Below are 8 films with (101) faces with their net spin moment per atom and surface energy, as calculated in SIESTA with PBEsol.

```
crystal,crystal structure,film,net moment per atom (μB),surface energy (J/m²)
RbFe2As2(101),I4/mmm,7.2 Å,0.65,0.991
KFe2As2(101),I4/mmm,3.6 Å,0.87,1.076
FeNi(101),P4/mmm,12.1 Å,1.66,2.867
BaCr2As2(101),I4/mmm,11.4 Å,0.97,1.127
SrCo2P2(101),I4/mmm,7.1 Å,0.00,1.453
SrCo2As2(101),I4/mmm,3.7 Å,0.38,1.226
CrSb2(101),I4/mcm,4.2 Å,1.26,0.607
CaCo2As2(101),I4/mmm,11.0 Å,0.06,1.340
```

Of all crystals in the table, FeNi(101) has the largest net spin moment per atom (1.66 μB) and SrCo2P2(101) the smallest net spin moment per atom (0.00 μB). Sorting by net spin moment per atom does not bring the surface energy into any recognisable order.